Computed Drude plasma energy, heat capacity at 300 K and product of resistivity and mean free path for a set of elemental crystals

Each of the 10 elemental crystals in the table has its Drude plasma energy, heat capacity at 300 K and product of resistivity and mean free path from a calculation with PBE, run in VASP.

```
crystal  structure  Drude plasma energy (eV)  isobaric heat capacity at 300 K (J/(K·mol of atoms))  resistivity × mean free path (×10⁻¹⁶ Ω m²)
Rh             fcc                      9.87                                                  25.0                                         3.3
Ir             fcc                     10.39                                                  25.1                                         3.7
Nb             bcc                      9.09                                                  25.2                                         3.9
Ta             bcc                      8.74                                                  25.5                                         4.3
Pd             fcc                      7.04                                                  25.9                                         4.3
Al             fcc                     12.47                                                  24.0                                         5.0
Mo             bcc                      8.53                                                  23.9                                         6.1
Cu             fcc                      8.93                                                  24.6                                         6.8
Li             bcc                      6.72                                                  23.7                                         9.4
Li             fcc                      6.64                                                  23.6                                         9.4
```

The highest heat capacity at 300 K belongs to Pd (25.9 J/(K·mol of atoms)), the lowest heat capacity at 300 K to Li (fcc) (23.6 J/(K·mol of atoms)). The product of resistivity and mean free path and the heat capacity at 300 K tend to move in opposite directions: a larger product of resistivity and mean free path usually comes with a lower heat capacity at 300 K.

The tendency does not hold for Pd and Rh. The product of resistivity and mean free path of Pd is larger (4.3 ×10⁻¹⁶ Ω m² against 3.3 ×10⁻¹⁶ Ω m²), but its heat capacity at 300 K is higher (25.9 J/(K·mol of atoms) against 25.0 J/(K·mol of atoms)). Ta and Ir also break the trend. The product of resistivity and mean free path of Ta is larger (4.3 ×10⁻¹⁶ Ω m² vs. 3.7 ×10⁻¹⁶ Ω m²), but its heat capacity at 300 K is higher (25.5 J/(K·mol of atoms) vs. 25.1 J/(K·mol of atoms)).